Table of outward shift of the neighbours and maximum gap near the Fermi level for point defects in crystals that contain magnesium

Each row of the table is one of 17 point defects in crystals that contain magnesium. The columns give the outward shift of the neighbours and maximum gap near the Fermi level. All entries were obtained with PBEsol in the unnamed plane-wave code.

| crystal | crystal structure | defect | mean outward shift of neighbours (Å) | max. gap near the Fermi level (eV) |
|---|---|---|---|---|
| MgZn4Te5 | R3m | Te vacancy (site 3 of 5), cell of 29 atoms | -0.376 | 1.2 |
| MgZn2Te3 | Cm | Mg vacancy (site 1 of 2), cell of 35 atoms | -0.298 | 1.2 |
| MgZn4O5 | I-4 | O vacancy (next to 4 Zn), cell of 39 atoms | -0.218 | 1.8 |
| MgGaInTe4 | I-4 | Ga-on-In antisite, cell of 35 atoms | -0.159 | 1.3 |
| Mg2SnPbSe4 | Pmm2 | Se vacancy (site 3 of 4), cell of 31 atoms | -0.069 | 0.3 |
| MgCdSeS | P3m1 | Cd vacancy, cell of 35 atoms | -0.026 | 1.7 |
| Mg2ZnO3 | P2_1/m | O vacancy (next to 5 Mg and 1 Zn), cell of 23 atoms | -0.019 | 2.0 |
| Mg2SiO4 | spinel | Mg vacancy, cell of 55 atoms | 0.094 | 4.7 |
| Mg3Zn2S5 | I4/mmm | S vacancy (next to 5 Mg and 1 Zn), cell of 49 atoms | 0.097 | 0.4 |
| MgCdSiSnO6 | R3 | Cd-on-Sn antisite, cell of 70 atoms | 0.099 | 2.1 |
| Mg3Zn2O5 | R-3m | Mg vacancy (site 2 of 2), cell of 39 atoms | 0.132 | 2.7 |
| KMgScN2 | P-4m2 | Mg vacancy, cell of 39 atoms | 0.151 | 1.4 |
| MgSiO3 | R3c | Si vacancy, cell of 39 atoms | 0.194 | 5.4 |
| MgZnO2 | Cm | Zn vacancy (site 1 of 4), cell of 31 atoms | 0.201 | 2.0 |
| Mg2HfSiO6 | R3 | Mg-on-Si antisite, cell of 40 atoms | 0.208 | 4.9 |
| MgCdI4 | – | I vacancy (next to 1 Cd and 2 Mg), sheet, cell of 35 atoms | 0.354 | 2.2 |
| MgTiO3 | – | O vacancy, sheet, cell of 29 atoms | 0.744 | 3.1 |

The maximum gap near the Fermi level ranges from 0.3 eV for the Se vacancy in Mg2SnPbSe4 to 5.4 eV for the Si vacancy in MgSiO3. In most pairs of crystals, the one with the larger outward shift of the neighbours also has the larger maximum gap near the Fermi level.

An exception appears with the S vacancy in Mg3Zn2S5 and the O vacancy in MgZn4O5. With 0.097 Å, the S vacancy in Mg3Zn2S5 has the larger outward shift of the neighbours, while the O vacancy in MgZn4O5 has -0.218 Å. The maximum gap near the Fermi level of the S vacancy in Mg3Zn2S5, 0.4 eV, is smaller than the 1.8 eV of the O vacancy in MgZn4O5. The 4 crystals that contain silicon have a mean maximum gap near the Fermi level of 4.3 eV. The others have a mean of 1.6 eV.